Listed are 10 crystals that contain oxygen together with their volume per atom, density and formation energy. The values were calculated in the unnamed plane-wave code with r2SCAN+rVV10.

| crystal | structure | volume per atom (Å³) | density (g/cm³) | formation energy (eV/atom) |
|---|---|---|---|---|
| ZrGePb2O6 | Amm2 | 13.5 | 8.28 | -2.19 |
| Hf2GeN2O3 | Cmc2_1 | 13.1 | 8.04 | -2.24 |
| LiGaCo2O4 | C2/m | 9.6 | 5.62 | -1.29 |
| TiTa2SnO8 | I-42m | 11.4 | 8.00 | -2.68 |
| In2CdGeO6 | P-6m2 | 12.9 | 6.58 | -1.54 |
| ScGaO3 | R-3 | 10.6 | 5.11 | -2.99 |
| Sr3Nb2ZnO9 | P-3m1 | 12.8 | 5.68 | -3.06 |
| AlIn3O6 | R3 | 11.4 | 6.79 | -2.22 |
| CaSn2PbO6 | P4/mmm | 13.1 | 7.34 | -2.01 |
| NiCuO2 | I4_122 | 10.1 | 6.35 | -0.92 |

For most pairs of crystals in the table, the one with the larger volume per atom also has the higher density. An exception is In2CdGeO6 compared with TiTa2SnO8: its volume per atom is larger, 12.9 Å³ against 11.4 Å³, yet its density, 6.58 g/cm³, is lower than the 8.00 g/cm³ of TiTa2SnO8. The density equals the mean atomic mass divided by the volume per atom. With the mass in u and the volume in Å³, multiplying by 1.6605 gives the density in g/cm³. Among the crystals listed, ZrGePb2O6 has the largest volume per atom, at 13.5 Å³, and LiGaCo2O4 the smallest, at 9.6 Å³.